Here are the calculated density of states near the Fermi level and Fermi velocity for 12 crystals that contain indium, obtained with LDA in Quantum ESPRESSO. These values rest on structures relaxed with PBE. These results say nothing about whether every crystal here can be made, and some exist only on paper.

\begin{tabular}{lrr}
\hline
crystal & DOS within 0.2 eV of the Fermi level (states/eV per atom) & mean Fermi velocity (×10⁵ m/s) \\
\hline
InCdAg2 (Pmm2) & 0.27 & 11.3 \\
In2F (CdI2 type) & 0.32 & 9.5 \\
InBSbAs (R3m) & 0.36 & 8.5 \\
ZnInNiSb (P3m1) & 0.40 & 7.7 \\
In2Pt (antifluorite) & 0.41 & 10.7 \\
AlIn (P4/mmm) & 0.43 & 14.5 \\
InBSbAs (Pmm2) & 0.49 & 6.6 \\
In2SbAs (R-3m) & 0.56 & 8.1 \\
TiIn (P4/mmm) & 0.88 & 3.4 \\
TiIn (R-3m) & 1.14 & 2.6 \\
TiIn (WC type) & 1.56 & 2.4 \\
TiIn (CsCl type) & 1.68 & 2.3 \\
\hline
\end{tabular}

The Fermi velocity and the density of states near the Fermi level mostly run opposite: where the Fermi velocity is higher, the density of states near the Fermi level tends to be lower. Not every pair follows the tendency. AlIn has a higher Fermi velocity than In2F (14.5 ×10⁵ m/s against 9.5 ×10⁵ m/s), yet its density of states near the Fermi level of 0.43 states/eV per atom is higher than the 0.32 states/eV per atom of In2F. In2Pt is another exception. Its Fermi velocity is higher than that of InBSbAs (R3m) (10.7 ×10⁵ m/s against 8.5 ×10⁵ m/s), yet its density of states near the Fermi level is higher (0.41 states/eV per atom against 0.36 states/eV per atom). For the 4 crystals that contain titanium, the density of states near the Fermi level averages 1.31 states/eV per atom. The remaining crystals average 0.41 states/eV per atom.